**A look at density, band gap and mean nearest-neighbour distance in crystals that contain fluorine**

None of the values below were measured. The density, band gap and mean nearest-neighbour distance of these 10 crystals that contain fluorine were calculated with PBE in CP2K. Unlike the other columns, the mean atomic mass needs no calculation, since the formula alone fixes it.

```
crystal             density (g/cm³)  band gap (eV)  mean nearest-neighbour distance (Å)  mean atomic mass (u)
KF (rock salt)                  2.4           5.92                                 2.72                    29
InH2F (P4/mmm)                  3.6           0.00                                 1.97                    34
TlH2F (P4/mmm)                  5.4           0.00                                 2.03                    56
CdSiH3F3 (Pmmm)                 2.8           0.00                                 1.74                    25
Cd2SnF6 (I4/mmm)                5.7           1.73                                 2.42                    51
Na2CaOF2 (P4/mmm)               2.3           2.21                                 2.30                    23
Ba3CaF8 (Pm-3m)                 4.4           5.97                                 2.55                    50
GaH2F (P4/mmm)                  3.2           0.00                                 1.79                    23
SnF2 (fluorite)                 5.0           3.30                                 2.57                    52
CsRbScInF6 (F-43m)              3.9           4.08                                 2.36                    49
```

Where the mean nearest-neighbour distance is larger, the band gap is mostly larger too. The tendency has exceptions, among them KF and Ba3CaF8. Although the mean nearest-neighbour distance of KF is larger, at 2.72 Å against 2.55 Å, its band gap is smaller: 5.92 eV against 5.97 eV. KF tops the list for mean nearest-neighbour distance with 2.72 Å, while CdSiH3F3 comes last with 1.74 Å. A word of caution: calculations like these do not show that each crystal can be made, and some have never existed outside of paper.